This brief covers 15 crystals of the Cu3Au type. For each, it gives formation energy, density and lattice parameter a. The values come from PET-OMAD-S calculations run in UPET 0.3.1.

```
crystal	formation energy (eV/atom)	density (g/cm³)	a (Å)
YGa3	-0.58	6.640	4.2085
Mg3Sb	-0.21	3.604	4.4762
Cu3Rh	0.06	10.196	3.6294
Ta3Cu	0.13	15.540	4.0165
Zr3Al	-0.32	6.161	4.3274
RhIr3	-0.01	20.293	3.8169
AlAu3	-0.21	15.605	4.0361
ScGa3	-0.55	6.375	4.0451
YSn3	-0.52	7.371	4.6456
Ga3Rh	-0.22	8.880	3.8788
Pd3Ir	0.13	14.835	3.8541
Au3Pd	-0.08	17.800	4.0218
TaZn3	-0.10	10.830	3.8668
Li3Cu	0.06	2.353	3.9049
Cd3Au	-0.12	11.637	4.2400
```

Sorting by lattice parameter a roughly reverses the order by formation energy. The crystals with a larger lattice parameter a mostly show a lower formation energy. Mg3Sb and ScGa3 form an exception. Mg3Sb has a larger lattice parameter a (4.4762 Å against 4.0451 Å). Its formation energy is higher all the same (-0.21 eV/atom against -0.55 eV/atom). By lattice parameter a, Ga3Rh and Pd3Ir are almost equal, at 3.8788 Å and 3.8541 Å. By formation energy, they are not, at -0.22 eV/atom and 0.13 eV/atom. A mean formation energy of -0.45 eV/atom holds for the 3 crystals that contain gallium. The remaining ones average -0.10 eV/atom.